The table lists 10 crystals that contain hafnium with their Young's modulus and elastic constant C13. All values were calculated with MACE-MPA-0 in MACE 0.3.16. Not every crystal here is known to exist. Some are only hypothetical, and the calculations cannot tell which can be made.

| crystal | Young's modulus (GPa) | C13 (GPa) |
|---|---|---|
| HfTiN2 (P-6m2) | 398 | 118.5 |
| HfNiBi2O6 (R3) | 128 | 58.3 |
| ZrHfSi2O8 (I-4m2) | 251 | 140.3 |
| BaHfSe2 (R3m) | 11 | 42.4 |
| Hf3C2N (I4/mmm) | 497 | 148.8 |
| HfSn3Se4S4 (R-3m) | 48 | 13.2 |
| ZrHfGe2O8 (P-4m2) | 156 | 130.2 |
| Hf3C2N (P-3m1) | 464 | 142.6 |
| SrHfAl2O6 (P-3m1) | 156 | 128.4 |
| HfTaN (P4/nmm) | 169 | 148.2 |

At the top of the range in Young's modulus is Hf3C2N (I4/mmm), with 497 GPa. At the bottom is BaHfSe2, with 11 GPa. The elastic constant C13 and the Young's modulus tend to rise together. A higher elastic constant C13 usually comes with a higher Young's modulus. ZrHfGe2O8 and HfTiN2 break the tendency. With 130.2 GPa, ZrHfGe2O8 has a higher elastic constant C13 than HfTiN2, which has 118.5 GPa. Yet the Young's modulus of ZrHfGe2O8, 156 GPa, is lower than that of HfTiN2, 398 GPa. The mean Young's modulus is 382 GPa for the 4 crystals that contain nitrogen, and 125 GPa for the others.